The table lists lattice parameter a, Poisson's ratio and elastic constant C13 for 10 crystals of space group P-4m2 that contain antimony, calculated at the PBEsol level with GPAW.

| crystal | a (Å) | Poisson's ratio | C13 (GPa) |
|---|---|---|---|
| In3AuSb2Te2 | 4.5709 | 0.3331 | 40 |
| InBSb2 | 4.0425 | 0.3101 | 48 |
| GaTlSb2 | 4.4879 | 0.2983 | 34 |
| In2SbP | 4.3662 | 0.2975 | 42 |
| GaInSb2 | 4.4518 | 0.2872 | 37 |
| Al2GaIn3Sb6 | 4.4760 | 0.2824 | 38 |
| Al2SbAs | 4.1874 | 0.2715 | 47 |
| Ga2SbAs | 4.1810 | 0.2678 | 44 |
| GaAlSb2 | 4.3433 | 0.2636 | 40 |
| B2SbAs | 3.5295 | 0.1671 | 67 |

The elastic constant C13 is highest for B2SbAs, at 67 GPa, and lowest for GaTlSb2, at 34 GPa. Where the elastic constant C13 is higher, the lattice parameter a is usually smaller. In3AuSb2Te2 and GaInSb2 run against this trend. The elastic constant C13 of In3AuSb2Te2 is higher (40 GPa against 37 GPa), but its lattice parameter a is larger (4.5709 Å against 4.4518 Å).